### Density and lattice parameter a of crystals of the CsCl type

We calculated density and lattice parameter a for 11 crystals of the CsCl type. The method was SCAN, and the program was GPAW.

| crystal | density (g/cm³) | a (Å) |
|---|---|---|
| NiHg | 14.4 | 3.1005 |
| TaMo | 14.0 | 3.2023 |
| AlIr | 13.9 | 2.9687 |
| InRh | 11.1 | 3.1980 |
| YAu | 10.5 | 3.5608 |
| CdAg | 10.0 | 3.3248 |
| YRh | 8.0 | 3.4097 |
| MgAg | 6.2 | 3.2816 |
| CaPd | 5.7 | 3.4936 |
| LaMg | 4.3 | 3.9695 |
| RbI | 4.1 | 4.4159 |

On the whole, the lattice parameter a drops as the density rises. The tendency does not hold for YAu and MgAg. YAu has a higher density (10.5 g/cm³ vs. 6.2 g/cm³). Its lattice parameter a is nonetheless larger (3.5608 Å vs. 3.2816 Å).